Crystals that contain zirconium: bulk modulus and Poisson's ratio

For 10 crystals that contain zirconium, I give the bulk modulus and Poisson's ratio below. These are calculated values, obtained with SevenNet-l3i5 as implemented in SevenNet 0.13.0. Unlike the other columns, the mean atomic mass follows from the formula alone.

| crystal | structure | bulk modulus (GPa) | mean atomic mass (u) | Poisson's ratio |
|---|---|---|---|---|
| Ce3ZrO8 | Pm-3m | 188 | 53.3 | 0.32 |
| ZrC | rock salt | 224 | 51.6 | 0.23 |
| ZrHfGe2O8 | Pm | 88 | 45.2 | 0.35 |
| Sr2ZrTiO6 | Fm-3m | 160 | 41.0 | 0.27 |
| Y4ZrHf3O14 | R-3m | 169 | 54.8 | 0.27 |
| ZrTi2N | Cmmm | 115 | 50.2 | 0.33 |
| Zr3CN2 | C2/m | 233 | 52.3 | 0.27 |
| ZrHfWN3 | P3m1 | 301 | 82.6 | 0.39 |
| KLaZr2O6 | Pmm2 | 132 | 45.6 | 0.31 |
| ZrHfNb2O8 | C222 | 169 | 48.6 | 0.43 |

I see a tendency for a higher bulk modulus to go with a higher mean atomic mass. It is not without exceptions. I note an exception in ZrC and Y4ZrHf3O14. The bulk modulus is 224 GPa for ZrC and 169 GPa for Y4ZrHf3O14, and the mean atomic mass is 51.6 u and 54.8 u, so the mean atomic mass of ZrC is lower.

The 6 crystals that contain oxygen have a mean bulk modulus of 151 GPa. The others average 218 GPa. The bulk modulus is highest for ZrHfWN3 and lowest for ZrHfGe2O8, at 301 GPa and 88 GPa respectively.